Here are 11 films that contain cobalt, each with its maximum atomic spin moment and surface energy as calculated by PBE. The calculations were run in Quantum ESPRESSO.

| crystal | crystal structure | film | max. spin moment of an atom (μB) | surface energy (J/m²) |
|---|---|---|---|---|
| Co4Ir(001) | C2/m | 10.7 Å | 1.933 | 2.623 |
| Co2Ru(0001) | CdI2 type | 6.2 Å | 1.675 | 2.376 |
| CoIr(10-10) | NiAs type | 6.9 Å | 1.969 | 2.263 |
| Co4Pd(010) | Immm | 7.1 Å | 1.946 | 2.234 |
| AlFe2Co3(110) | P4/mmm | 4.0 Å | 2.796 | 2.162 |
| MnCo3(110) | Pmmm | 6.1 Å | 3.521 | 2.034 |
| FeCo(11-20) | WC type | 8.7 Å | 2.928 | 1.979 |
| MnCo2Pd(110) | P4mm | 5.8 Å | 3.877 | 1.864 |
| CoNi3Pd2(010) | Amm2 | 3.7 Å | 2.113 | 1.856 |
| CoCu3Ag(010) | Imm2 | 3.7 Å | 1.893 | 1.398 |
| CoAg(11-20) | WC type | 4.1 Å | 1.942 | 1.129 |

The largest maximum atomic spin moment belongs to MnCo2Pd(110) (3.877 μB), while Co2Ru(0001) has the smallest (1.675 μB). Knowing the maximum atomic spin moment of a crystal here tells us little about its surface energy. Compare Co4Pd(010) and CoAg(11-20). Their maximum atomic spin moment hardly differs, at 1.946 μB and 1.942 μB, while their surface energy is clearly apart, at 2.234 J/m² and 1.129 J/m².